### Computed elastic constant C33, elastic constant C13 and minimum optical phonon frequency of crystals that contain niobium

The elastic constant C33, elastic constant C13 and minimum optical phonon frequency of 6 crystals that contain niobium were determined by PET-OMAD-S calculations in UPET 0.3.1 and are presented below.

\begin{tabular}{lrrrr}
\hline
crystal & structure & C33 (GPa) & C13 (GPa) & min. optical phonon at Γ (cm⁻¹) \\
\hline
TaNb2P3 & I4/mmm & 305.29 & 84.94 & -39 \\
Ta2NbC3 & I4/mmm & 605.34 & 141.04 & 110 \\
TaNb2C3 & I4/mmm & 571.31 & 141.17 & 112 \\
TaNb & R-3m & 185.66 & 156.40 & -63 \\
Nb3CN & R3m & 345.97 & 177.82 & 83 \\
Ta5NbC6 & P-3m1 & 439.62 & 229.17 & 69 \\
\hline
\end{tabular}

The elastic constant C33 generally follows the minimum optical phonon frequency, being higher in crystals whose minimum optical phonon frequency is higher. This tendency is not without exceptions. Although TaNb2C3 has the higher minimum optical phonon frequency (112 cm⁻¹ against 110 cm⁻¹ for Ta2NbC3), its elastic constant C33 of 571.31 GPa is lower than that of Ta2NbC3, 605.34 GPa. Of all entries, TaNb2C3 shows the highest minimum optical phonon frequency, 112 cm⁻¹, whereas the minimum optical phonon frequency of TaNb, −63 cm⁻¹, is the lowest.

Where a phonon frequency in the table is negative, it should be read as imaginary, and the structure is accordingly not stable in this form.